# Calculated formation energy, effective electron mass and band gap of crystals that contain silicon

The table below lists the formation energy, effective electron mass and band gap of 12 crystals that contain silicon. All values were calculated with PBEsol in ABINIT.

```
crystal            formation energy (eV/atom)  electron mass (mₑ)  band gap (eV)
ZrHfTiSiO8 (I-4)                       -3.282                2.34            3.2
LuNbSi2O8 (I-4m2)                      -2.986                2.05            2.9
Hf2SiGeO8 (I-4)                        -2.956                1.22            4.5
TiSiC2 (Ima2)                          -0.050                0.82            1.1
SiO2 (P6_222)                          -2.857                0.52            5.6
HfSiC2 (P6_3mc)                        -0.018                0.50            1.0
SiGeO4 (F-43m)                         -2.181                0.49            4.3
SnSiO4 (F-43m)                         -1.988                0.49            2.9
SiGeO4 (Pmn2_1)                        -2.246                0.39            3.0
Si3PbC4 (Amm2)                          0.334                0.30            0.5
SnSiO4 (I4_1md)                        -2.118                0.28            2.4
SiGeSn2O8 (I-4)                        -1.868                0.21            1.6
```

Of all entries, SiO2 has the largest band gap (5.6 eV) and Si3PbC4 has the smallest band gap (0.5 eV). As a rough rule in this set, the larger the band gap, the lower the formation energy, with some pairs breaking the pattern.

Compare SiGeO4 (F-43m) with LuNbSi2O8. The band gap is 4.3 eV for SiGeO4 (F-43m) and 2.9 eV for LuNbSi2O8, so SiGeO4 (F-43m) has the larger band gap. Even so, its formation energy is higher: -2.181 eV/atom against -2.986 eV/atom. The 9 crystals that contain oxygen have a mean band gap of 3.4 eV. The others average 0.9 eV. Keep in mind that such calculations say nothing about whether each of these crystals can actually be made. Some are known only from calculations.